### Band gap and lattice parameter a calculated for crystals of space group P-3m1 that contain oxygen

This table reports the band gap and lattice parameter a of 8 crystals of space group P-3m1 that contain oxygen, calculated with LDA using CP2K. As is usual for LDA, the calculated band gaps tend to be smaller than measured ones.

```
crystal,band gap (eV),a (Å)
Al2Ge2O5,0.0,2.935
La2O3,3.7,3.898
GaInBi2O6,0.0,3.604
ScAl2GaO6,3.6,3.118
AlInCu2O4,0.6,3.042
ZnCd5O6,0.0,3.243
In2Ge2O5,0.1,3.315
Ga2Ge2O5,0.6,3.060
```

Within this set, the lattice parameter a does not follow the band gap in any obvious way. Along the series Al2Ge2O5 0.0 eV, Ga2Ge2O5 0.6 eV, In2Ge2O5 0.1 eV, where one element moves down its group, the band gap does not change in one direction throughout.